**Point defects in crystals that contain titanium: calculated density of states near the Fermi level and distance to the site's neighbours**

Calculated values of density of states near the Fermi level and distance to the site's neighbours are reported here for 12 point defects in crystals that contain titanium. They were obtained with VASP 6.6.1 at the PBEsol level.

| crystal | crystal structure | defect | DOS within 0.4 eV of the Fermi level (states/eV per atom) | mean distance to neighbours (Å) |
|---|---|---|---|---|
| TiNbAlC | P-3m1 | 25% V | 0.379 | 2.03 |
| ZrHf2TiN4 | Pmmm | 12.5% C | 0.314 | 2.18 |
| Ti2Ta2NbC5 | R3m | 16.7% Hf | 0.288 | 2.24 |
| Hf2Ti2WC5 | R3m | 6.67% B | 0.250 | 2.27 |
| HfTi2CN2 | Immm | 25% Bi | 0.360 | 2.39 |
| TiSi2 | Cmcm | 25% W | 0.400 | 2.65 |
| Ti2Mo5 | Fmmm | 20% Ta | 0.954 | 2.78 |
| Ti3TaSi4 | Pmmm | 6.25% As | 0.590 | 2.84 |
| TiWBSe | P-6m2 | I-doped, cell of 32 atoms | 0.438 | 2.87 |
| TiNbAl5Cu | P4/mmm | Zr-doped, cell of 32 atoms | 0.704 | 2.90 |
| Ti4AlSbC2 | P-6m2 | Sn-doped, cell of 32 atoms | 0.505 | 3.01 |
| Ti7Nb3Si6 | P-62m | Zr-doped, cell of 32 atoms | 0.763 | 3.04 |

Ti2Mo5 with 20% Ta shows the highest density of states near the Fermi level of all entries, 0.954 states/eV per atom. At the other end of the range lies Hf2Ti2WC5 with 6.67% B, with 0.250 states/eV per atom. On the whole, the density of states near the Fermi level tends to be higher where the distance to the site's neighbours is larger.

Sn-doped Ti4AlSbC2 and Ti2Mo5 with 20% Ta provide a counterexample. The distance to the site's neighbours of Sn-doped Ti4AlSbC2 is larger (3.01 Å against 2.78 Å), but the density of states near the Fermi level of Sn-doped Ti4AlSbC2 is lower (0.505 states/eV per atom against 0.954 states/eV per atom). A mean density of states near the Fermi level of 0.308 states/eV per atom is found for the 3 crystals that contain hafnium, and a mean of 0.558 states/eV per atom for all others.